Computed minimum direct gap and density of crystals that contain oxygen

The following table covers 10 crystals that contain oxygen. It shows their calculated minimum direct gap and density, obtained with rev-vdW-DF2 in VASP 6.6.1. The mean atomic mass follows from the formula alone. No calculation of the crystal is needed for it.

```
crystal    structure  minimum direct gap (eV)  mean atomic mass (u)  density (g/cm³)
Bi2Te2O       P4/nmm                      0.7                 137.8             8.05
BiIO          P4/nmm                      1.8                 117.3             7.87
TaPb2SbO6       Pmm2                      1.1                  81.3             8.30
MgPbO2        P4/nmm                      1.8                  65.9             5.99
SrSnO2        P2_1/m                      1.8                  59.6             4.92
Sb2O3         P2_1/c                      2.5                  58.3             5.59
RuO4            C2/c                      2.4                  33.0             3.58
Cu2SO4          P2/c                      1.0                  31.9             4.07
TiP2O6F2       P-3m1                      2.3                  22.2             2.87
H2O           Cmc2_1                      5.5                   6.0             1.03
```

For the minimum direct gap, the two ends of the range are H2O and Bi2Te2O. H2O sits at the top with 5.5 eV, and Bi2Te2O sits at the bottom with 0.7 eV. For most crystals here, the minimum direct gap and the density change in opposite directions. A larger minimum direct gap usually comes with a lower density. The tendency does not hold everywhere. Take BiIO and Cu2SO4. The minimum direct gap of BiIO is 1.8 eV and that of Cu2SO4 is 1.0 eV, so BiIO has the larger minimum direct gap. Even so, the density of BiIO is higher than that of Cu2SO4, 7.87 g/cm³ compared with 4.07 g/cm³.